### Maximum shift of a host atom and gap between filled and empty levels computed for a set of point defects in crystals that contain hafnium

This table gives computed maximum shift of a host atom and gap between filled and empty levels for 8 point defects in crystals that contain hafnium. The calculations used PBE as implemented in Quantum ESPRESSO.

| crystal | crystal structure | defect | max. shift of a host atom (Å) | gap between filled and empty levels (eV) |
|---|---|---|---|---|
| HfSnO4 | Cmmm | Sn-on-Hf antisite, cell of 24 atoms | 0.012 | 1.98 |
| HfSn3O8 | Cmmm | Hf-on-Sn antisite (site 1 of 2), cell of 24 atoms | 0.013 | 1.96 |
| HfGeO4 | Cmmm | Ge-on-Hf antisite, cell of 24 atoms | 0.141 | 1.41 |
| HfTiO4 | Pc | Hf-on-Ti antisite, cell of 24 atoms | 0.150 | 3.27 |
| HfO2 | P4_2/nmc | Hf interstitial, cell of 25 atoms | 0.203 | 0.80 |
| Ca2ZrHfS6 | R3 | Zr interstitial, cell of 31 atoms | 0.435 | 0.06 |
| Zr3HfO8 | I-42m | H interstitial, cell of 25 atoms | 0.505 | 0.00 |
| HfTiSi2O8 | I-4m2 | Si vacancy (site 1 of 2), cell of 35 atoms | 0.622 | 0.10 |

Crystals with a larger gap between filled and empty levels tend to have a smaller maximum shift of a host atom. The trend is not strict. The Hf-on-Ti antisite in HfTiO4 and the Hf-on-Sn antisite in HfSn3O8 run against this trend. The Hf-on-Ti antisite in HfTiO4 has the larger gap between filled and empty levels (3.27 eV against 1.96 eV). Yet its maximum shift of a host atom is larger (0.150 Å against 0.013 Å).